We calculated the elastic constant C12, shear modulus and elastic constant C11 of 7 crystals of four elements with PET-OMat-S, using UPET, and collect the results in the table below.

| crystal | structure | C12 (GPa) | shear modulus (GPa) | C11 (GPa) |
|---|---|---|---|---|
| TaNb2Cr3C6 | P-6 | 239.62 | 103 | 373.2 |
| TiNbCr2N2 | P4mm | 183.01 | 145 | 436.3 |
| MnZnSn2O6 | R3 | 122.62 | 44 | 253.2 |
| AlGaIn2N4 | P3m1 | 91.72 | 73 | 240.5 |
| NaYNi4Si2 | P-6m2 | 67.18 | 35 | 184.2 |
| BaFe2AsP | I4mm | 45.96 | 44 | 143.0 |
| Be2Cd3TeS4 | I-4m2 | 38.39 | 17 | 87.2 |

The elastic constant C12 and the elastic constant C11 are positively correlated: where the elastic constant C12 is higher, the elastic constant C11 is usually higher too. This trend is not without exceptions. TaNb2Cr3C6 has a higher elastic constant C12 than TiNbCr2N2 (239.62 GPa against 183.01 GPa), yet its elastic constant C11 is lower (373.2 GPa against 436.3 GPa). The highest elastic constant C11 in the table belongs to TiNbCr2N2 (436.3 GPa) and the lowest elastic constant C11 to Be2Cd3TeS4 (87.2 GPa).